Calculated band gap and effective hole mass for crystals that contain lutetium

Listed here are 8 crystals that contain lutetium and their band gap and effective hole mass, each value calculated by VASP 6.6.1 with PBE+D3(BJ).

| crystal | structure | band gap (eV) | hole mass (mₑ) |
|---|---|---|---|
| LuAgTeSe | R3m | 1.00 | 0.23 |
| LuNbP2I2 | Pm | 1.04 | 0.96 |
| LuCuH2F2 | R3m | 1.31 | 0.88 |
| LuTlPI | R3m | 1.61 | 0.46 |
| LuAgH2F2 | R3m | 1.98 | 0.55 |
| LuAlO3 | P3m1 | 3.03 | 1.28 |
| LuScCl6 | R3 | 3.92 | 1.44 |
| LuScCl2O2 | P4mm | 3.99 | 0.97 |

- Band gap tends to be larger where effective hole mass is larger.
- One exception: the effective hole mass of LuNbP2I2 is larger than that of LuTlPI, 0.96 mₑ against 0.46 mₑ, yet its band gap, 1.04 eV, is smaller than 1.61 eV.
- Effective hole mass is almost the same for LuNbP2I2 and LuScCl2O2, 0.96 mₑ and 0.97 mₑ, while band gap differs clearly: 1.04 eV against 3.99 eV.
- LuScCl2O2 has the largest band gap at 3.99 eV. LuAgTeSe has the smallest band gap at 1.00 eV.